### On the band gaps of crystals that contain oxygen

For 12 crystals that contain oxygen, the band gaps were computed with GPAW using LDA. The values are collected in the table below. Before these calculations, all structures were relaxed with r2SCAN. The column for mean atomic mass stands apart from the others, being derived from the formula rather than calculated.

| crystal | structure | band gap (eV) | mean atomic mass (u) |
|---|---|---|---|
| Li7Mn4CoO12 | C2 | 0.0 | 22 |
| Na2SeO4 | Cmcm | 3.4 | 27 |
| SnSiO4 | Pmmm | 1.8 | 35 |
| SnSiO4 | P-42_1m | 2.1 | 35 |
| Ge3SnO8 | Immm | 1.3 | 39 |
| Y3NbO7 | Cmmm | 2.7 | 43 |
| TaNb2AsO10 | Pm | 1.4 | 43 |
| VSn3O8 | Immm | 0.2 | 45 |
| LuYO3 | R-3c | 2.9 | 62 |
| Lu3NbO7 | Cmmm | 2.5 | 66 |
| NbSnPb2O6 | P4/mmm | 0.0 | 72 |
| CdPt3O6 | Cmmm | 0.2 | 79 |

Ordering the crystals by mean atomic mass does not bring any clear order into their values of band gap.